## Crystals of space group P6_422: lattice parameter c, Young's modulus and mean nearest-neighbour distance

The table lists the lattice parameter c, Young's modulus and mean nearest-neighbour distance of 7 crystals of space group P6_422, calculated with PET-OMat-S in UPET 0.3.1.

<table>
<tr><th>crystal</th><th>c (Å)</th><th>Young's modulus (GPa)</th><th>mean nearest-neighbour distance (Å)</th></tr>
<tr><td>ZnTe</td><td>9.74</td><td>66</td><td>2.7128</td></tr>
<tr><td>HfSi2</td><td>6.83</td><td>195</td><td>2.6716</td></tr>
<tr><td>WSi2</td><td>6.64</td><td>324</td><td>2.5776</td></tr>
<tr><td>NbSi2</td><td>6.62</td><td>297</td><td>2.5926</td></tr>
<tr><td>TaSi2</td><td>6.60</td><td>312</td><td>2.5861</td></tr>
<tr><td>CrSi2</td><td>6.36</td><td>335</td><td>2.4706</td></tr>
<tr><td>VSi2</td><td>6.36</td><td>320</td><td>2.4905</td></tr>
</table>

The Young's modulus ranges from 66 GPa for ZnTe to 335 GPa for CrSi2. As a tendency, the mean nearest-neighbour distance decreases as the Young's modulus increases, so crystals with a higher Young's modulus mostly show a smaller mean nearest-neighbour distance.

An exception is WSi2, whose Young's modulus of 324 GPa is higher than that of VSi2 (320 GPa), while its mean nearest-neighbour distance, 2.5776 Å, is larger than that of VSi2, 2.4905 Å. Going down the group in the series VSi2 320 GPa, NbSi2 297 GPa, TaSi2 312 GPa does not change the Young's modulus in a consistent way.